# Computed maximum atomic spin moment and gap between filled and empty levels for point defects in crystals that contain selenium

Listed below are 9 point defects in crystals that contain selenium together with their maximum atomic spin moment and gap between filled and empty levels. These quantities were computed at the HSE06 level, and VASP 6.6.1 was used for all calculations. The atomic positions and cell parameters had been optimized with PBE before these calculations were performed.

```
crystal     crystal structure                                                             defect  max. spin moment of an atom (μB)  gap between filled and empty levels (eV)
Zn2CdSe3                 P3m1                                       Cd vacancy, cell of 23 atoms                             0.285                                     0.000
GeSeS                       –                                 S vacancy, sheet, cell of 35 atoms                             0.000                                     0.000
GeSe                        –                                  Sb-doped, sheet, cell of 36 atoms                             0.094                                     0.000
ZnGa2Se4                  I-4  Sb-doped, +3% biaxial strain in the (001) plane, cell of 35 atoms                             0.046                                     0.019
ScSnSe2I                I-4m2                                         Al-doped, cell of 25 atoms                             0.108                                     0.042
Sn3Se4S2                    –                                  Bi-doped, sheet, cell of 27 atoms                             0.159                                     0.311
PtSn2Se2S4                  –                                  Sb-doped, sheet, cell of 27 atoms                             0.229                                     0.335
WSe2                        –                          W-on-Se antisite, sheet, cell of 36 atoms                             1.536                                     0.692
KNaLi2Se2                P4mm                     6.25% P, +1% biaxial strain in the (001) plane                             0.316                                     1.223
```

Crystals with a larger gap between filled and empty levels tend to have a larger maximum atomic spin moment as well. This tendency does not hold for Al-doped ScSnSe2I and the Cd vacancy in Zn2CdSe3. Although Al-doped ScSnSe2I has the larger gap between filled and empty levels of the two (0.042 eV against 0.000 eV), its maximum atomic spin moment, 0.108 μB, is smaller than that of the Cd vacancy in Zn2CdSe3, 0.285 μB.